# Table of crystals that contain zirconium with their volume per atom, density and transverse speed of sound

Below you'll find volume per atom, density and transverse speed of sound for 12 crystals that contain zirconium. These are calculated values (rigid-ion Morse, run in LAMMPS 22 Jul 2025). The mean atomic mass doesn't come out of the calculations at all. It is fixed by the formula. Keep in mind that calculations like these don't tell you whether all of these crystals can actually be made. Some of them exist only on paper.

```
crystal      structure  mean atomic mass (u)  volume per atom (Å³)  density (g/cm³)  transverse speed of sound (km/s)
ZrO2          fluorite                 41.07                  11.0             6.20                               5.1
Zr2TiSiO8         C2/m                 32.20                  11.1             4.84                               5.0
SrCaZr2O6         Cmmm                 40.61                  13.7             4.91                               4.5
Sr4ZrTi3O12      Im-3m                 38.86                  12.6             5.11                               4.3
Sr2ZrTiO6       P4/mbm                 41.03                  13.1             5.20                               4.3
BaSrZr2O6         Pmma                 50.34                  14.5             5.75                               4.2
BaZrTi2O7         Imma                 39.66                  12.6             5.21                               4.2
SrSc2ZrO6       Pmc2_1                 36.48                  12.2             4.95                               4.1
Mg4ZrGeO8         C2/m                 27.79                  11.3             4.08                               4.0
Sr6ZrO8          Fm-3m                 49.66                  17.7             4.66                               2.9
Ba4ZrSnO8         C2/m                 63.37                  16.7             6.30                               2.9
ZrSi2SnO8           Cm                 32.84                  24.2             2.25                               2.6
```

ZrO2 has the highest transverse speed of sound in the table (5.1 km/s), and ZrSi2SnO8 has the lowest transverse speed of sound (2.6 km/s). Broadly, the crystals with a larger volume per atom are the ones with a lower transverse speed of sound, though there are exceptions. One exception is SrCaZr2O6 compared with Mg4ZrGeO8: the volume per atom of SrCaZr2O6 is larger (13.7 Å³ against 11.3 Å³), but its transverse speed of sound is higher, at 4.5 km/s against 4.0 km/s.